Outward shift of the neighbours and maximum shift of a host atom for a set of point defects in crystals that contain tungsten

Below are calculated values of outward shift of the neighbours and maximum shift of a host atom for 12 point defects in crystals that contain tungsten. The calculations used MACE-MPA-0 in MACE.

| crystal | crystal structure | defect | mean outward shift of neighbours (Å) | max. shift of a host atom (Å) |
|---|---|---|---|---|
| WSiGe | I4mm | Ge vacancy, cell of 26 atoms | -0.01 | 0.11 |
| NbW2S6 | – | S vacancy (next to 2 Nb and 1 W), sheet, cell of 26 atoms | 0.09 | 0.14 |
| Ru3WO8 | P2/m | O vacancy (site 2 of 4), cell of 23 atoms | -0.01 | 0.07 |
| Ta2NbWC4 | P3m1 | W vacancy, cell of 31 atoms | 0.05 | 0.22 |
| Ir2RuWO8 | Pmmm | O vacancy (next to 2 Ir and 1 Ru), cell of 23 atoms | -0.01 | 0.17 |
| TaWMo2P4 | Cm | P vacancy (next to 3 Mo, 1 Ta and 2 W), cell of 23 atoms | 0.03 | 0.06 |
| TaWMoS6 | – | S vacancy (next to 1 Mo and 2 Ta), sheet, cell of 26 atoms | 0.05 | 0.08 |
| Hf3WC4 | R-3m | C vacancy (next to 6 Hf), cell of 31 atoms | 0.08 | 0.09 |
| CsInWMoO8 | P3m1 | O vacancy (site 4 of 4), cell of 35 atoms | -0.48 | 0.91 |
| MgZnW2O8 | P2 | Mg-on-W antisite (site 1 of 2), cell of 24 atoms | 0.12 | 0.18 |
| TaW2N3 | P-6m2 | Ta vacancy, cell of 23 atoms | -0.05 | 0.07 |
| TiWN | P3m1 | Ti vacancy, cell of 26 atoms | -0.01 | 0.11 |

These data show no clear trend of outward shift of the neighbours with maximum shift of a host atom. The Mg-on-W antisite in MgZnW2O8 has the largest outward shift of the neighbours in the table, at 0.12 Å. The O vacancy in CsInWMoO8 has the smallest, at -0.48 Å.